## Computed band gap and electron affinity for films that contain oxygen

Each row holds one of 12 films that contain oxygen, together with its band gap and electron affinity. The values come from r2SCAN+rVV10 calculations run in the unnamed plane-wave code. These calculations start from structures that had already been relaxed with PBEsol.

| crystal | crystal structure | film | band gap (eV) | electron affinity (eV) |
|---|---|---|---|---|
| Zr3S2O4(100) | – | 8 Å, S at the surface | 1.671 | 5.2 |
| La3YO6(11-20) | P3m1 | 7.7 Å | 3.222 | 1.0 |
| AlInCu2O4(10-10) | P-3m1 | 5.3 Å | 0.884 | 4.1 |
| CaFeSO(11-20) | P6_3mc | 7.5 Å | 0.589 | 3.1 |
| SiGeN2O(100) | P2_1 | 19.2 Å | 3.582 | 3.5 |
| Mg2As2O7(110) | C2/m | 10.2 Å | 4.134 | 3.9 |
| Mg4ZnO5(100) | C2/m | 8.6 Å | 0.436 | 4.0 |
| HfO2(100) | Pca2_1 | 5.2 Å | 4.544 | 3.2 |
| AlIn2Cu3O6(100) | C2/m | 15.2 Å | 0.665 | 4.4 |
| La2ScInO6(010) | P2_1/c | 11.7 Å | 3.301 | 2.6 |
| ZrO2(100) | – | 8 Å, O at the surface | 4.038 | 3.6 |
| SrYCoO4(100) | I4mm | 3.7 Å | 1.051 | 2.6 |

The largest band gap in the table belongs to HfO2(100), at 4.544 eV, and the smallest to Mg4ZnO5(100), at 0.436 eV. No clear connection between electron affinity and band gap can be seen in these data.